## Films with (110) faces: maximum atomic spin moment and work function

We calculated the maximum atomic spin moment and work function of 14 films with (110) faces with LDA, using SIESTA 5.4.2, and collected the results in the table below. All calculations start from structures relaxed with PBE.

```
crystal	crystal structure	film	max. spin moment of an atom (μB)	work function (eV)
MnNiAs(110)	half-Heusler	6.0 Å	3.98	4.55
CoRh(110)	P4/mmm	3.8 Å	1.83	4.92
MnZn2Cu(110)	P4/mmm	5.8 Å	3.59	4.09
MnFeNi2(110)	P4/mmm	3.7 Å	3.90	4.53
TiFe2Mo(110)	P4/mmm	6.3 Å	1.11	4.37
MnCrTe2(110)	P4/mmm	5.7 Å	4.44	4.54
FeCoNi2B2(110)	Fmm2	7.3 Å	2.72	4.66
Fe2CoPd(110)	P4/mmm	3.9 Å	2.98	4.81
MnNiO2(110)	P4/mmm	8.7 Å	4.30	3.97
Mg7Ni2O9(110)	–	14 Å, Ni at the surface	1.47	5.59
NiPt(110)	P4/mmm	7.7 Å	0.75	5.33
CoNi3B2(110)	Fmm2	7.3 Å	0.91	4.88
Fe2CoNi(110)	P4/mmm	6.2 Å	2.89	4.93
Al2CoPt(110)	P4/mmm	8.5 Å	0.00	4.97
```

For the maximum atomic spin moment, the range runs from 0.00 μB for Al2CoPt(110) up to 4.44 μB for MnCrTe2(110). Broadly speaking, the crystals whose work function is larger are the ones whose maximum atomic spin moment is smaller. The trend does not hold for Fe2CoPd(110) and TiFe2Mo(110). The work function is 4.81 eV for Fe2CoPd(110) and 4.37 eV for TiFe2Mo(110), while the maximum atomic spin moment is 2.98 μB for Fe2CoPd(110), which is larger than the 1.11 μB of TiFe2Mo(110). The same happens with MnCrTe2(110) and MnZn2Cu(110). The work function of MnCrTe2(110), at 4.54 eV, is larger than the 4.09 eV of MnZn2Cu(110), but the maximum atomic spin moment of MnCrTe2(110) is larger, at 4.44 μB against 3.59 μB. The mean maximum atomic spin moment is 4.04 μB for the group of 5 crystals that contain manganese, against 1.63 μB outside that group. With work functions of 4.88 eV and 4.93 eV, CoNi3B2(110) and Fe2CoNi(110) are almost level, but the maximum atomic spin moment separates them clearly: 0.91 μB against 2.89 μB.